The following maximum zone-centre phonon frequency without LO shift, minimum optical phonon frequency and mean nearest-neighbour distance of 8 crystals of space group P4/mmm were calculated with UPET 0.3.1 at the PET-OMat-S level.

```
crystal   max. phonon at Γ, no LO shift (cm⁻¹)  min. optical phonon at Γ (cm⁻¹)  mean nearest-neighbour distance (Å)
Sr2VPtO6                                758.78                             -252                               2.1184
HfGeN2                                  502.21                             -214                               2.2451
Ti2RhRu                                 266.95                              125                               2.6773
MnCo7                                   264.82                              141                               2.4743
Ga2Au                                   248.25                               51                               2.5906
TiIn                                    228.33                              161                               3.0011
FeAgPd6                                 210.16                               98                               2.7351
In2Cu                                   169.50                               54                               2.7783
```

In general, the mean nearest-neighbour distance is larger where the minimum optical phonon frequency is higher. The tendency does not hold for MnCo7 and In2Cu. With a higher minimum optical phonon frequency (141 cm⁻¹ against 54 cm⁻¹), MnCo7 still has a smaller mean nearest-neighbour distance (2.4743 Å against 2.7783 Å). The minimum optical phonon frequency ranges from -252 cm⁻¹ for Sr2VPtO6 to 161 cm⁻¹ for TiIn. The table reports imaginary phonon frequencies as negative numbers. Any negative entry marks the structure as unstable in its current form.